This table gives calculated values of the volume per atom, Poisson's ratio and elastic constant C12 for 13 crystals that contain mercury. All calculations were carried out with Stillinger-Weber in LAMMPS.

```
crystal,volume per atom (Å³),Poisson's ratio,C12 (GPa)
Zn2CdHgS4 (R3m),22.230,0.33,59
Zn5HgTe3Se3 (P3m1),26.215,0.33,56
Zn2HgS3 (I-4m2),21.462,0.37,53
ZnHgSeS (P3m1),23.767,0.32,52
Zn4Hg4Te5S3 (P3m1),27.121,0.36,51
Zn3Hg3Se5S (P3m1),24.803,0.33,49
ZnHg4S5 (I-4m2),23.953,0.36,48
Hg5SeS4 (I-4m2),25.696,0.34,43
Zn2HgTe2Se (I-4m2),27.994,0.34,39
CdHg2Te2S (P3m1),30.572,0.33,37
HgCdSe2 (P3m1),27.914,0.30,37
Cd2HgTe2S (P3m1),30.661,0.30,32
Cd3Hg2SeS4 (I-4m2),25.532,0.28,31
```

The volume per atom ranges from 21.462 Å³ for Zn2HgS3 to 30.661 Å³ for Cd2HgTe2S. On the whole, the elastic constant C12 is lower where the volume per atom is larger. Zn5HgTe3Se3 and ZnHg4S5 go against this tendency. The volume per atom is larger for Zn5HgTe3Se3 (26.215 Å³) than for ZnHg4S5 (23.953 Å³), whereas the elastic constant C12 of Zn5HgTe3Se3, 56 GPa, is higher than that of ZnHg4S5, 48 GPa.